The table below gives the effective electron mass, elastic constant C12 and elastic constant C11 for 9 crystals that contain aluminium, all of them calculated with LDA in CP2K.

| crystal | structure | electron mass (mₑ) | C12 (GPa) | C11 (GPa) |
|---|---|---|---|---|
| Al2InAs3 | P3m1 | 0.07 | 43.82 | 124.31 |
| GaAlAs2 | P-4m2 | 0.07 | 27.38 | 141.33 |
| AlInS3 | P6_3/mmc | 0.14 | 87.37 | 126.53 |
| ZnAlGaSe4 | I-4 | 0.15 | 33.33 | 69.24 |
| GaAlN2 | R3m | 0.24 | 95.63 | 328.01 |
| Al4AsP3 | P3m1 | 0.33 | 57.62 | 152.71 |
| Al4As3P | R3m | 0.35 | 48.42 | 145.37 |
| YAlO3 | cubic perovskite | 0.42 | 127.80 | 428.28 |
| Al3BiO6 | R3 | 0.58 | 146.16 | 368.57 |

As a rule, though not without exception, a crystal with a higher elastic constant C11 also has a larger effective electron mass here. An exception is GaAlAs2: its elastic constant C11 of 141.33 GPa is higher than that of ZnAlGaSe4 (69.24 GPa), but its effective electron mass is smaller, 0.07 mₑ compared with 0.15 mₑ. I also find the opposite behaviour for GaAlN2 and Al4As3P, where the higher elastic constant C11 belongs to GaAlN2 (328.01 GPa, compared with 145.37 GPa for Al4As3P) but the effective electron mass of GaAlN2, 0.24 mₑ, is smaller than the 0.35 mₑ obtained for Al4As3P. Averaged over the 3 crystals that contain gallium, the effective electron mass is 0.15 mₑ. For the other crystals the mean is 0.32 mₑ.